Each row of the table is one of 12 films with (100) faces, with its surface energy, minimum direct gap and electron affinity as obtained from PBEsol calculations in VASP 6.6.1.

| crystal | crystal structure | film | surface energy (J/m²) | minimum direct gap (eV) | electron affinity (eV) |
|---|---|---|---|---|---|
| HfGeO4(100) | I-4m2 | 3.8 Å | 0.9 | 3.421 | 4.6 |
| AlGaInSb3(100) | Imm2 | 8.9 Å | 0.5 | 0.598 | 4.0 |
| Te5Se(100) | C2 | 11.8 Å | 0.5 | 0.675 | 4.5 |
| Ga2SeS(100) | Pmn2_1 | 3.7 Å | 0.3 | 1.546 | 4.7 |
| Si4C(100) | I-4m2 | 3.5 Å | 1.0 | 0.441 | 4.4 |
| Al2InSb3(100) | Imm2 | 8.9 Å | 0.6 | 0.873 | 4.1 |
| Ga5Sb4As(100) | I-4 | 19.0 Å | 0.7 | 0.763 | 4.1 |
| La4H3N3(100) | P2/m | 18.0 Å | 0.7 | 1.450 | 2.5 |
| GaIn2As2N(100) | Imm2 | 3.8 Å | 0.4 | 1.618 | 3.9 |
| MgZnHgTe3(100) | Imm2 | 8.9 Å | 0.3 | 1.314 | 3.9 |
| K3AuGe4(100) | Pmmn | 16.4 Å | 0.3 | 0.294 | 2.8 |
| ZrTiO4(100) | Pmn2_1 | 7.8 Å | 0.5 | 3.848 | 3.5 |

The two ends of the minimum direct gap column are ZrTiO4(100), whose value of 3.848 eV is the largest, and K3AuGe4(100), whose value of 0.294 eV is the smallest. There is no clear connection here between the electron affinity and the minimum direct gap.